## Crystals that contain sulfur: band gaps

Below are calculated band gaps for 9 crystals that contain sulfur. The values come from HSE03 calculations run in VASP. Geometries were taken from a prior relaxation with HSE06. Unlike the other columns, the mean atomic mass does not come from the calculations but from the formula.

| crystal | structure | band gap (eV) | mean atomic mass (u) |
|---|---|---|---|
| Ba2Ca2BiSbS | I4mm | 0.9 | 102.52 |
| Ba2Ca2BiAsS | I4mm | 0.9 | 95.83 |
| Ba2Ca2BiPS | I4mm | 0.8 | 89.55 |
| CaAg2S2 | P-3m1 | 1.7 | 63.99 |
| Cu2ZnSnS4 | I-42m | 1.1 | 54.93 |
| Mg3ZnSe2S2 | Pm | 3.1 | 45.04 |
| Mg3ZnSe2S2 | Cmm2 | 3.2 | 45.04 |
| ScCuS2 | R-3m | 2.2 | 43.16 |
| Mg3ZnS4 | P-43m | 3.9 | 33.32 |

In the table, Ba2Ca2BiPS has the smallest band gap, 0.8 eV, and Mg3ZnS4 the largest, 3.9 eV. A higher mean atomic mass mostly goes with a smaller band gap. Ba2Ca2BiSbS and Ba2Ca2BiPS do not follow this: Ba2Ca2BiSbS has the higher mean atomic mass (102.52 u against 89.55 u), but its band gap is larger (0.9 eV against 0.8 eV).